Listed here are mean nearest-neighbour distance and minimum direct gap for 8 crystals of three elements. They were obtained from calculations with SIESTA 5.4.2 at the PBE level.

| crystal | mean nearest-neighbour distance (Å) | minimum direct gap (eV) |
|---|---|---|
| Li2NiH4 (I4/mmm) | 1.69 | 0.70 |
| LiAg3Br4 (C2/m) | 2.86 | 1.49 |
| LiSbF6 (R-3) | 2.00 | 4.06 |
| Ta3SbO10 (P4mm) | 1.91 | 1.16 |
| ZrHfO4 (R-3m) | 2.21 | 3.55 |
| Zn3CdO4 (Amm2) | 2.02 | 0.49 |
| MgZn2O3 (C2) | 2.00 | 1.54 |
| MgIr2O4 (spinel) | 2.08 | 1.08 |

In this table the mean nearest-neighbour distance is largest for LiAg3Br4 and smallest for Li2NiH4, with values of 2.86 Å and 1.69 Å. Within this set, the mean nearest-neighbour distance does not follow the minimum direct gap in any evident way.